### Lattice parameter a and density of crystals of space group P3m1 that contain oxygen

I ran 12 crystals of space group P3m1 that contain oxygen through Quantum ESPRESSO 7.5 at the LDA level. The table gives their lattice parameter a and density. I didn't calculate the mean atomic mass. It's taken from the formula of each crystal.

\begin{tabular}{lrrr}
\hline
crystal & a (Å) & density (g/cm³) & mean atomic mass (u) \\
\hline
CaZrO3 & 3.52 & 5.0 & 35.9 \\
LaInO3 & 3.71 & 7.3 & 60.3 \\
ScInO3 & 3.33 & 6.1 & 41.6 \\
MgZn2O3 & 3.19 & 4.9 & 33.8 \\
La5ScO9 & 3.83 & 6.6 & 58.9 \\
Zn2CdO3 & 3.26 & 6.4 & 48.5 \\
HfTiNbO6 & 3.48 & 7.9 & 46.1 \\
La5AlO9 & 3.81 & 6.6 & 57.7 \\
HfTiMoO6 & 3.44 & 8.0 & 46.5 \\
MgCd3O4 & 3.46 & 6.0 & 53.2 \\
MgZnO2 & 3.23 & 4.4 & 30.4 \\
La5YO9 & 3.85 & 6.8 & 61.8 \\
\hline
\end{tabular}

If you sort by lattice parameter a, the mean atomic mass mostly rises along with it. A larger lattice parameter a tends to mean a higher mean atomic mass. The trend breaks for CaZrO3 and Zn2CdO3. Their lattice parameters a are 3.52 Å and 3.26 Å, their mean atomic masses 35.9 u and 48.5 u. So CaZrO3 has the larger lattice parameter a but a lower mean atomic mass. The 4 crystals that contain lanthanum have a mean lattice parameter a of 3.80 Å. The others average 3.36 Å. The lattice parameter a ranges from 3.19 Å for MgZn2O3 to 3.85 Å for La5YO9.